# Density of states near the Fermi level and defect formation energy for a set of point defects in crystals that contain tellurium

Below are the density of states near the Fermi level and defect formation energy of 9 point defects in crystals that contain tellurium. All values come from calculations with PBE+D3(BJ) in VASP 6.6.1.

```
crystal     crystal structure                                                defect  DOS within 0.4 eV of the Fermi level (states/eV per atom)  defect formation energy (eV)
HfTeS                    P3m1                    Te-on-S antisite, cell of 27 atoms                                                       0.22                           1.5
In3Te4                   R-3m            Te vacancy (6-fold site), cell of 27 atoms                                                       0.30                           1.7
Pt2TeS3                  P3m1                     Pt interstitial, cell of 25 atoms                                                       0.32                           2.2
Hf2TeS3                  P3m1             S vacancy (site 2 of 3), cell of 23 atoms                                                       0.35                           4.4
BaZrTe6                  Amm2            Te vacancy (site 1 of 6), cell of 31 atoms                                                       0.38                           0.3
W3MoTe8                    Pm            Te vacancy (site 4 of 8), cell of 23 atoms                                                       0.40                           3.1
PtSnTe4                  P2/m                   Sn-on-Pt antisite, cell of 24 atoms                                                       0.43                           1.0
Sn2Te2SeS                P3m1     Sn-on-Te antisite (site 2 of 2), cell of 24 atoms                                                       0.45                          −0.2
ZrTi2SnTe8               P2/m  Te vacancy (next to 2 Ti and 1 Zr), cell of 23 atoms                                                       0.46                           1.9
```

Comparing the defect formation energy with the density of states near the Fermi level, no clear pattern appears in these data. We consider neutral defects only, and the energies assume that atoms are exchanged with the pure elements.